# Minimum direct gap and ionisation energy of films that contain aluminium

Listed here are 8 films that contain aluminium with their minimum direct gap and ionisation energy, calculated with revPBE+D3(BJ) in CP2K. We took the structures from earlier relaxations with PBEsol.

| crystal | crystal structure | film | minimum direct gap (eV) | ionisation energy (eV) |
|---|---|---|---|---|
| AlIn2BN4(100) | I-4 | 11.4 Å | 0.500 | 4.9 |
| AlCuTe2(11-20) | P3m1 | 6.4 Å | 0.349 | 5.0 |
| GaAlAs2(11-20) | R3m | 8.0 Å | 1.542 | 5.1 |
| Al5SbAs4(11-20) | R3m | 8.2 Å | 1.280 | 5.2 |
| GaAlP2(010) | Pmc2_1 | 13.3 Å | 1.724 | 5.4 |
| AlGa2In2P5(11-20) | R3m | 4.0 Å | 2.142 | 5.6 |
| AlP(110) | zinc blende | 3.9 Å | 2.478 | 6.1 |
| Al2O3(0001) | R-3c | 6.5 Å | 5.288 | 7.1 |

- Al2O3(0001) has the largest minimum direct gap, at 5.288 eV, and AlCuTe2(11-20) the smallest, at 0.349 eV.
- The ionisation energy tends to be higher in crystals whose minimum direct gap is larger.
- AlIn2BN4(100) and AlCuTe2(11-20) go against this tendency. The minimum direct gap of AlIn2BN4(100) is larger (0.500 eV against 0.349 eV), yet its ionisation energy is lower (4.9 eV against 5.0 eV).